Effective electron mass, band gap and mean nearest-neighbour distance of crystals that contain titanium from calculation

In the following table you will find 11 crystals that contain titanium together with their effective electron mass, band gap and mean nearest-neighbour distance. All of these numbers were calculated with PBE in VASP 6.6.1. I expect the band gaps from PBE to be smaller than measured ones, as they usually are.

```
crystal               electron mass (mₑ)  band gap (eV)  mean nearest-neighbour distance (Å)
Ti2N2O (Cmc2_1)                    0.956            2.1                                 1.86
TiSiC2 (P-4m2)                     0.514            0.4                                 1.95
SrLiLaTi3O9 (P3m1)                 0.977            2.2                                 2.00
K2La2Ti3O10 (I4/mmm)               0.638            2.1                                 2.08
HfTi2Ge3O9 (P4/mmm)                0.275            1.0                                 2.10
SrCaTi2O6 (Fm-3m)                  0.565            1.8                                 2.12
BaSrZrTiO6 (Pmm2)                  0.668            2.4                                 2.13
Sr7CaTi8O24 (Pm-3m)                0.572            1.8                                 2.13
Sr2Ti3PbO9 (P4/mmm)                0.627            1.8                                 2.13
Sr3HfTi2O9 (P4/mmm)                0.654            1.8                                 2.14
TiSn3S8 (R-3m)                     0.628            0.6                                 2.53
```

- On the whole, the effective electron mass is larger where the band gap is larger, though not in every case.
- The tendency does not hold for SrCaTi2O6 and TiSn3S8. The band gap of SrCaTi2O6 is 1.8 eV and that of TiSn3S8 is 0.6 eV, but the effective electron mass of SrCaTi2O6, 0.565 mₑ, is smaller than the 0.628 mₑ of TiSn3S8.
- I find the largest band gap for BaSrZrTiO6, 2.4 eV, and the smallest for TiSiC2, 0.4 eV.